For this numerical experiment the substitution energy and change in volume per atom of 8 point defects in crystals that contain hafnium were calculated with optB88-vdW, using CP2K, and the results are collected in the following table.

| crystal | crystal structure | defect | substitution energy (eV) | change in volume (%) |
|---|---|---|---|---|
| Hf2SeS3 | P3m1 | In-doped, cell of 24 atoms | 4.6 | 0.1 |
| HfWTe3S | P3m1 | In-doped, cell of 24 atoms | 3.0 | 1.0 |
| HfSnS4 | P2/m | La-doped, +1.5% biaxial strain in the (100) plane, cell of 24 atoms | 1.1 | 0.3 |
| HfS2 | CdI2 type | Ti-doped, cell of 27 atoms | 1.1 | -1.3 |
| Hf2TeSe2S | P3m1 | As-doped, cell of 24 atoms | 0.8 | -1.5 |
| HfTiSn2S8 | Cm | Sb-doped, cell of 24 atoms | 0.4 | 0.5 |
| HfTeS | P3m1 | Cl-doped, cell of 27 atoms | 0.4 | 0.2 |
| HfTaSe4 | P-3m1 | S-doped, cell of 24 atoms | -0.7 | -0.8 |

Within the table, In-doped HfWTe3S has the largest change in volume per atom, at 1.0 %, while As-doped Hf2TeSe2S has the smallest, at -1.5 %. The values of change in volume per atom give no useful indication of the substitution energy within this set of crystals.

All defects considered are neutral, with energies given for atoms exchanged with the pure elements.